Calculated formation energy, density and mean nearest-neighbour distance of crystals that contain gallium

The following table contains the formation energy, density and mean nearest-neighbour distance of 15 crystals that contain gallium. None of the values are measured. They were obtained from calculations with r2SCAN in VASP. Unlike the other columns, the mean atomic mass is not calculated but is fixed by the chemical formula.

\begin{tabular}{lrrrrr}
\hline
crystal & structure & mean atomic mass (u) & formation energy (eV/atom) & density (g/cm³) & mean nearest-neighbour distance (Å) \\
\hline
GaCuW2O8 & C2/c & 52.4 & -2.0380 & 8.071 & 1.88 \\
Ga3Ni2 & P-3m1 & 65.3 & -0.4376 & 7.998 & 2.42 \\
Ga3Fe & P4\_2/mnm & 66.3 & -0.1147 & 7.090 & 2.35 \\
HfGa2Cu2SnO8 & Imm2 & 49.4 & -1.8176 & 7.088 & 2.00 \\
ZnGa4CdO8 & F-43m & 41.8 & -1.9468 & 6.315 & 2.00 \\
Zr10AlGaSi6 & P-31m & 65.4 & -0.7693 & 5.865 & 2.76 \\
GaCuSeO & P3m1 & 57.1 & -0.6847 & 5.568 & 2.04 \\
Ga6Cu2As3PTe4 & Fmm2 & 82.0 & -0.3889 & 5.532 & 2.48 \\
Ga3SbAs2 & P3m1 & 80.1 & -0.3467 & 5.370 & 2.49 \\
NbGaO4 & I-4m2 & 37.8 & -2.5365 & 5.155 & 1.97 \\
LaAl2GaSb4 & Cm & 93.7 & -0.3584 & 5.037 & 2.71 \\
Al3GaBiAs3 & R3m & 73.1 & -0.3721 & 4.860 & 2.49 \\
Ga2In2AsP3 & Pm & 67.1 & -0.3820 & 4.724 & 2.43 \\
ScAl2GaSb4 & Cm & 82.0 & -0.2978 & 4.381 & 2.69 \\
Al7Ga & Fm-3m & 32.3 & 0.0249 & 3.365 & 2.83 \\
\hline
\end{tabular}

A larger mean nearest-neighbour distance usually goes together with a higher formation energy in this table. A case that does not fit is that of Zr10AlGaSi6 and Ga3Fe. The mean nearest-neighbour distance is 2.76 Å for Zr10AlGaSi6 and 2.35 Å for Ga3Fe, and the formation energy is -0.7693 eV/atom and -0.1147 eV/atom, so the crystal with the larger mean nearest-neighbour distance here has the lower formation energy. The formation energy ranges from -2.5365 eV/atom for NbGaO4 to 0.0249 eV/atom for Al7Ga. Averaged over the 5 crystals that contain oxygen, the formation energy is -1.8047 eV/atom. For the remaining crystals the mean is -0.3443 eV/atom.